Films with (100) faces and their density of states near the Fermi level and work function

Below are the density of states near the Fermi level and work function of 14 films with (100) faces. All values were calculated with PBE using SIESTA. The crystal structures were relaxed beforehand with PBEsol.

| crystal | crystal structure | film | DOS within 0.2 eV of the Fermi level (states/eV per atom) | work function (eV) |
|---|---|---|---|---|
| CuAg2Sn(100) | P2_1/m | 9.8 Å | 0.26 | 4.232 |
| LaC2(100) | I4/mmm | 3.9 Å | 0.33 | 2.865 |
| Ni2SiGe(100) | P2_1 | 4.6 Å | 0.42 | 4.427 |
| NiPdGe(100) | P4/nmm | 7.2 Å | 0.43 | 4.427 |
| ZrHfTi2N4(100) | I4/mmm | 8.8 Å | 0.47 | 2.118 |
| Nb3B2(100) | P4/mbm | 12.3 Å | 0.50 | 3.451 |
| Co3Pd2PtO6(100) | C2/m | 9.8 Å | 0.52 | 4.639 |
| Nb4CN2(100) | I-4m2 | 8.8 Å | 0.53 | 3.018 |
| MgInPd6(100) | – | 8 Å, Mg at the surface | 0.65 | 4.284 |
| TiRuO4(100) | Cmmm | 12.9 Å | 0.67 | 5.652 |
| Cu3Se2(100) | P-42_1m | 12.5 Å | 0.69 | 5.274 |
| ZrTaCu(100) | I4mm | 8.6 Å | 0.98 | 3.448 |
| ZrHfCu(100) | I4mm | 4.7 Å | 1.31 | 2.962 |
| LaScSb(100) | I4/mmm | 4.5 Å | 1.80 | 2.347 |

We see no clear relation between the work function and the density of states near the Fermi level in this table. The work function barely separates Nb4CN2(100) from ZrHfCu(100), at 3.018 eV and 2.962 eV, while the density of states near the Fermi level does, at 0.53 states/eV per atom and 1.31 states/eV per atom.